Crystals that contain molybdenum, computed density, volume per atom and formation energy

For 15 crystals that contain molybdenum, the density, volume per atom and formation energy were calculated with LDA using the unnamed plane-wave code. The results are collected in the following table. The column for mean atomic mass requires no calculation of the kind described above. It is determined by the formula.

| crystal | density (g/cm³) | mean atomic mass (u) | volume per atom (Å³) | formation energy (eV/atom) |
|---|---|---|---|---|
| NbMoSe2S2 (P3m1) | 6.07 | 68.49 | 18.7 | -0.981 |
| NbMoSe2S2 (P-6m2) | 6.05 | 68.49 | 18.8 | -0.970 |
| TiMo3C2N2 (P-3m1) | 8.25 | 48.47 | 9.8 | -0.798 |
| WMo3N4 (P-3m1) | 11.29 | 65.96 | 9.7 | -0.777 |
| WMo3N4 (P3m1) | 11.30 | 65.96 | 9.7 | -0.758 |
| MnMoN2 (P6_3/mmc) | 8.44 | 44.73 | 8.8 | -0.714 |
| TaMo2SnSe3S5 (P3m1) | 6.39 | 74.06 | 19.2 | -0.713 |
| WMoSe4 (P-6m2) | 8.47 | 99.28 | 19.5 | -0.670 |
| Zr4W3MoSi8 (Pm) | 8.39 | 77.32 | 15.3 | -0.487 |
| Ti4W3MoSi8 (Pm) | 7.95 | 66.48 | 13.9 | -0.472 |
| Ti3Co7Mo3 (R3m) | 8.98 | 64.92 | 12.0 | -0.310 |
| Al6CuIrMo (I4mm) | 5.75 | 57.07 | 16.5 | -0.180 |
| Mo5Ge3 (I4/mcm) | 9.98 | 87.20 | 14.5 | -0.179 |
| MoPb2 (P6_222) | 13.44 | 170.12 | 21.0 | 0.644 |
| MoC2 (P6_222) | 7.89 | 39.99 | 8.4 | 1.171 |

A higher mean atomic mass generally goes together with a larger volume per atom in this table. Comparing Mo5Ge3 with NbMoSe2S2 (P-6m2) gives a counterexample. The mean atomic mass is higher for Mo5Ge3 (87.20 u against 68.49 u), while the volume per atom is smaller (14.5 Å³ against 18.8 Å³). The same departure is seen for Ti4W3MoSi8 relative to Al6CuIrMo. Although Ti4W3MoSi8 has the higher mean atomic mass (66.48 u against 57.07 u for Al6CuIrMo), its volume per atom, 13.9 Å³, is smaller than that of Al6CuIrMo, which is 16.5 Å³. The largest volume per atom in the table belongs to MoPb2, at 21.0 Å³. The smallest belongs to MoC2, at 8.4 Å³. As a rule, LDA yields volumes a little below the measured ones. The densities are correspondingly slightly overestimated.